# Calculated values of net spin moment per atom and volume per atom for crystals of space group P1

For 8 crystals of space group P1, the net spin moment per atom and volume per atom were calculated with PBE+U, using VASP. The results are collected in the following table.

| crystal | net moment per atom (μB) | volume per atom (Å³) |
|---|---|---|
| BaVI6O18 | 0.038 | 16.61 |
| BaCr2As2O8 | 0.615 | 16.58 |
| Rb4Cr5O12 | 0.476 | 15.32 |
| NaSrCoF6 | 0.444 | 15.24 |
| CaMn2Si2O8 | 0.615 | 12.96 |
| Ca4Mn2Fe7O17 | 0.533 | 12.24 |
| NaV2BiO6 | 0.000 | 11.76 |
| CdNi5O8 | 0.143 | 10.81 |

Of all the crystals listed, BaVI6O18 had the largest volume per atom and CdNi5O8 the smallest. Across these crystals, the net spin moment per atom did not follow the volume per atom in any recognisable way. The crystals BaVI6O18 and BaCr2As2O8 had nearly the same volume per atom, 16.61 Å³ and 16.58 Å³, but clearly different values of the net spin moment per atom: 0.038 μB and 0.615 μB.